Here you will find 6 crystals of three elements, each with its bulk modulus, Young's modulus, maximum atomic spin moment and volume per atom as calculated in VASP at the PBEsol level.

<table>
<tr><th>crystal</th><th>structure</th><th>bulk modulus (GPa)</th><th>Young's modulus (GPa)</th><th>max. spin moment of an atom (μB)</th><th>volume per atom (Å³)</th></tr>
<tr><td>VWSi</td><td>half-Heusler</td><td>164.3</td><td>25</td><td>1.0</td><td>16.66</td></tr>
<tr><td>NiAg2Rh</td><td>P4/mmm</td><td>171.5</td><td>156</td><td>0.6</td><td>14.26</td></tr>
<tr><td>Ga2CoIr</td><td>P4/mmm</td><td>216.6</td><td>169</td><td>0.4</td><td>12.81</td></tr>
<tr><td>AlFe3B</td><td>Pm-3m</td><td>210.6</td><td>273</td><td>1.4</td><td>10.77</td></tr>
<tr><td>Mn2FeCo</td><td>Heusler</td><td>236.4</td><td>277</td><td>2.3</td><td>10.84</td></tr>
<tr><td>TaCrC2</td><td>P4/mmm</td><td>285.4</td><td>468</td><td>2.0</td><td>10.02</td></tr>
</table>

The Young's modulus mostly rises along with the maximum atomic spin moment. VWSi and Ga2CoIr go against this: VWSi has a maximum atomic spin moment of 1.0 μB and Ga2CoIr one of 0.4 μB, but the Young's modulus is 25 GPa for VWSi and 169 GPa for Ga2CoIr, so that of VWSi is lower. The largest maximum atomic spin moment belongs to Mn2FeCo, and the smallest to Ga2CoIr.